For 9 crystals of space group Pmmm, the density and mean nearest-neighbour distance were calculated with r2SCAN, using VASP. The results are given in the following table. The mean atomic mass requires no calculation of the kind described here. It is fixed by the formula.

| crystal | mean atomic mass (u) | density (g/cm³) | mean nearest-neighbour distance (Å) |
|---|---|---|---|
| Pb8Se5S3 | 134.3 | 7.83 | 3.03 |
| Pb4SeS3 | 125.5 | 7.62 | 2.99 |
| Ta3W5 | 182.8 | 18.28 | 2.77 |
| ZrTiSiGe | 60.0 | 5.82 | 2.69 |
| V2Ni5Pd5 | 77.3 | 10.08 | 2.55 |
| ZrHf3C3N | 84.6 | 11.36 | 2.30 |
| Ti2TaIrO8 | 49.7 | 7.55 | 1.97 |
| Cr3AlB4 | 28.3 | 5.46 | 1.95 |
| TiSiO4 | 23.3 | 4.22 | 1.83 |

In general, the mean atomic mass is higher where the mean nearest-neighbour distance is larger. Against the tendency, ZrTiSiGe shows a larger mean nearest-neighbour distance than ZrHf3C3N (2.69 Å against 2.30 Å) together with a lower mean atomic mass (60.0 u against 84.6 u). The largest mean nearest-neighbour distance in the table is that of Pb8Se5S3, at 3.03 Å, and the smallest is that of TiSiO4, at 1.83 Å.